For 10 films with (10-10) faces that contain tellurium, the table gives band gap and electron affinity. The values come from PBEsol calculations that I run in VASP.

| crystal | crystal structure | film | band gap (eV) | electron affinity (eV) |
|---|---|---|---|---|
| Zn3TeSe2(10-10) | – | 10 Å, Te at the surface | 1.1 | 3.7 |
| MgZnCdTe3(10-10) | P6_3mc | 11.6 Å | 1.6 | 3.8 |
| NaLaTe2(10-10) | R-3m | 7.9 Å | 1.6 | 3.7 |
| Zn2TeS(10-10) | – | 7 Å, S at the surface | 1.8 | 4.1 |
| HgTe(10-10) | wurtzite | 16.0 Å | 0.2 | 4.7 |
| CdTe(10-10) | – | 12 Å, Te at the surface | 1.2 | 4.0 |
| WTeO6(10-10) | R-3 | 5.9 Å | 1.9 | 6.6 |
| Cd3Te2Se(10-10) | – | 12 Å, Se at the surface | 1.1 | 4.4 |
| Zn3TeS2(10-10) | – | 10 Å, Te at the surface | 0.8 | 3.5 |
| Mg6Te5Se(10-10) | P-3m1 | 3.6 Å | 0.4 | 4.1 |

WTeO6(10-10) has the largest electron affinity in the table, 6.6 eV, and Zn3TeS2(10-10) the smallest, 3.5 eV. The electron affinity tells you little about the band gap here. The two show no clear link in this table. The crystals that contain zinc (4 of them) have a mean electron affinity of 3.8 eV, the others one of 4.6 eV.